# Current results on maximum atomic spin moment and distance to the site's neighbours for point defects in crystals that contain silicon

Below are the maximum atomic spin moment and distance to the site's neighbours for 11 point defects in crystals that contain silicon. I obtained every value from PBEsol calculations run in VASP.

```
crystal	crystal structure	defect	max. spin moment of an atom (μB)	mean distance to neighbours (Å)
Mg2SiGeO6	R3	Au-doped, cell of 40 atoms	0.499	2.2639
SiSeS	P1	8.33% P	0.299	2.2490
SnSiO4	Cmmm	25% N	0.582	2.0558
Si3Ge3N8	R-3m	Ga-doped, cell of 28 atoms	0.086	2.0116
WSiC2	P3m1	Cr-doped, cell of 32 atoms	0.957	1.9268
ZrHfSi2O8	P-4m2	6.25% N	0.535	1.9059
Si3GeO8	Immm	Fe-doped, cell of 36 atoms	1.572	1.8554
Si5GeN8	Pm	12.5% C	0.341	1.8155
Si3N4	P6_3/m	3.12% C	0.347	1.8075
SiCO4	I4_1md	25% Ga	0.270	1.7355
CaFeSi2O6	C2/c	4.17% N	3.723	1.6523
```

Of the crystals in the table, Au-doped Mg2SiGeO6 has the largest distance to the site's neighbours (2.2639 Å) and CaFeSi2O6 with 4.17% N the smallest distance to the site's neighbours (1.6523 Å). I looked for a trend between maximum atomic spin moment and distance to the site's neighbours but found none that is clear in these data.